Below you will find 6 crystals that contain cobalt. Their degree of spin polarisation near the Fermi level, density of states near the Fermi level and maximum atomic spin moment were calculated with vdW-DF, and SIESTA 5.4.2 was the program used. The structures used here were relaxed beforehand with a different method, PBEsol. The column with the mean atomic mass is worked out from the formula and is not an output of the calculations.

\begin{tabular}{lrrrr}
\hline
crystal & mean atomic mass (u) & degree of spin polarisation (\%) & DOS within 0.2 eV of the Fermi level (states/eV per atom) & max. spin moment of an atom (μB) \\
\hline
FeCoNiPt (Pmmm) & 92.14 & 42.6 & 0.71 & 2.818 \\
KNaCoF4 (I4mm) & 28.14 & 99.8 & 0.72 & 2.669 \\
TiCrCo2Sb2 (R3m) & 76.87 & 99.8 & 0.52 & 2.455 \\
CoNiRu (P2\_1/m) & 72.90 & 15.8 & 1.46 & 0.996 \\
CoNiB (Fmmm) & 42.81 & 17.6 & 0.80 & 0.606 \\
Co3Si2Ge (Cmmm) & 50.93 & 49.3 & 0.84 & 0.529 \\
\hline
\end{tabular}

As a general pattern, the density of states near the Fermi level tends to be lower where the maximum atomic spin moment is larger. Some crystals may not follow it. Looking closely, FeCoNiPt and TiCrCo2Sb2 do not fit the pattern. The maximum atomic spin moment is 2.818 μB for FeCoNiPt and 2.455 μB for TiCrCo2Sb2, while the density of states near the Fermi level is 0.71 states/eV per atom for FeCoNiPt and 0.52 states/eV per atom for TiCrCo2Sb2, so the density of states near the Fermi level of FeCoNiPt is higher. A quick scan shows that the maximum atomic spin moment ranges from 0.529 μB for Co3Si2Ge up to 2.818 μB for FeCoNiPt.